## Calculated gap between filled and empty levels and maximum atomic spin moment of point defects in crystals that contain aluminium

For 8 point defects in crystals that contain aluminium, the gap between filled and empty levels and maximum atomic spin moment were computed with HSEsol using VASP, and the results are given in the table. The crystal structures were relaxed beforehand with r2SCAN.

```
crystal,crystal structure,defect,gap between filled and empty levels (eV),max. spin moment of an atom (μB)
Al2Ga3N5,R3m,"Al vacancy (site 2 of 2), cell of 39 atoms",1.245,0.56
AlInSbAs,P3m1,"In vacancy (next to 4 As), cell of 35 atoms",0.000,0.34
GaAl3N4,Cm,"Cd-doped, cell of 32 atoms",0.235,0.25
ScAl2BiO6,R3,"Sc vacancy, cell of 39 atoms",0.613,0.25
AlAs,zinc blende,"Ge-doped, cell of 54 atoms",0.087,0.18
AlBAs2,I2_12_12_1,"As vacancy (site 3 of 3), cell of 31 atoms",0.000,0.16
Li3AlH6,R-3,"Hg-doped, cell of 40 atoms",0.000,0.10
LaAlO3,Imma,12.5% Zn,0.000,0.09
```

In most cases, a crystal with a larger maximum atomic spin moment than another also has the larger gap between filled and empty levels of the two. Against this tendency, the gap between filled and empty levels of the In vacancy in AlInSbAs is smaller than that of Ge-doped AlAs, 0.000 eV as opposed to 0.087 eV, even though the In vacancy in AlInSbAs has the larger maximum atomic spin moment of the two (0.34 μB as opposed to 0.18 μB). At 0.56 μB, the Al vacancy in Al2Ga3N5 has the largest maximum atomic spin moment in the table, and LaAlO3 with 12.5% Zn, at 0.09 μB, has the smallest.